# Calculated volume per atom, density and formation energy of crystals of space group Pmc2_1 that contain germanium

For 12 crystals of space group Pmc2_1 that contain germanium, the volume per atom, density and formation energy were calculated with PBEsol, using VASP 6.6.1, and the results are collected in the following table. The mean atomic mass is not a result of the calculations but follows directly from the chemical formula.

```
crystal   mean atomic mass (u)  volume per atom (Å³)  density (g/cm³)  formation energy (eV/atom)
CdCuGeO4                  44.7                  11.0             6.77                      −1.186
TiSiGe                    49.5                  15.1             5.46                      −0.505
NiPdSiGe                  66.5                  13.8             7.99                      −0.505
CoAgSiGe                  66.9                  14.5             7.66                      −0.140
Co4GeSn                   71.2                  12.2             9.69                      −0.054
Ru2SiGe                   75.7                  13.9             9.05                      −0.410
NiRuGe2                   76.3                  13.8             9.17                      −0.336
CoAgGe2                   78.0                  15.1             8.56                      −0.068
Y2MgGeSb                  79.3                  23.5             5.61                      −0.816
NiPtGe2                   99.8                  14.6            11.32                      −0.443
PdIrGe2                  111.0                  15.6            11.80                      −0.455
PdPtGe2                  111.7                  16.0            11.58                      −0.509
```

At one end of the range lies Y2MgGeSb, whose volume per atom of 23.5 Å³ is the largest in the table. At the other end lies CdCuGeO4, with 11.0 Å³. As a rule, though not without exceptions, the volume per atom is larger for those crystals whose mean atomic mass is higher. Exceptions do occur. For NiRuGe2, a mean atomic mass of 76.3 u is found together with a volume per atom of 13.8 Å³, and for TiSiGe, a mean atomic mass of 49.5 u together with a volume per atom of 15.1 Å³. Thus NiRuGe2 has the higher mean atomic mass, but its volume per atom is smaller.